For 10 oxygen vacancies in crystals that contain oxygen, the table shows the gap between filled and empty levels and defect formation energy. These were obtained from PBEsol calculations in Quantum ESPRESSO.

\begin{tabular}{lrrrr}
\hline
crystal & crystal structure & defect & gap between filled and empty levels (eV) & defect formation energy (eV) \\
\hline
ZrO2 & Pca2\_1 & O vacancy (3-fold site), cell of 23 atoms & 0.837 & 6.229 \\
Sc2GaInO6 & P-3m1 & O vacancy (next to 3 Ga and 1 Sc), cell of 29 atoms & 1.536 & 3.778 \\
MgAlGaO4 & R3m & O vacancy (next to 3 Ga), cell of 27 atoms & 2.216 & 3.428 \\
ZnHgO2 & R3m & O vacancy (1-fold site), cell of 27 atoms & 0.825 & 0.235 \\
AlCuMo2O8 & P2 & O vacancy (site 2 of 4), cell of 23 atoms & 0.000 & 4.762 \\
RbNaH2O2 & Pm & O vacancy (6-fold site), cell of 35 atoms & 2.391 & 3.640 \\
LiBO2 & P2\_1/c & O vacancy (3-fold site), cell of 31 atoms & 3.566 & 6.073 \\
Ta2O5 & Pbam & O vacancy (site 1 of 3), cell of 27 atoms & 0.175 & 6.068 \\
GeSnO4 & Cmmm & O vacancy (next to 1 Ge and 2 Sn), cell of 23 atoms & 1.431 & 3.832 \\
ScGaCu2O4 & P-3m1 & O vacancy (next to 1 Cu), cell of 31 atoms & 0.783 & 5.564 \\
\hline
\end{tabular}

Of all crystals in the table, the O vacancy in ZrO2 has the highest defect formation energy, at 6.229 eV. The lowest defect formation energy belongs to the O vacancy in ZnHgO2, at 0.235 eV. The data give no clear trend between the gap between filled and empty levels and the defect formation energy. The O vacancy in ZrO2 and the O vacancy in ZnHgO2 have nearly the same gap between filled and empty levels, 0.837 eV and 0.825 eV. Their defect formation energy differs clearly, 6.229 eV against 0.235 eV.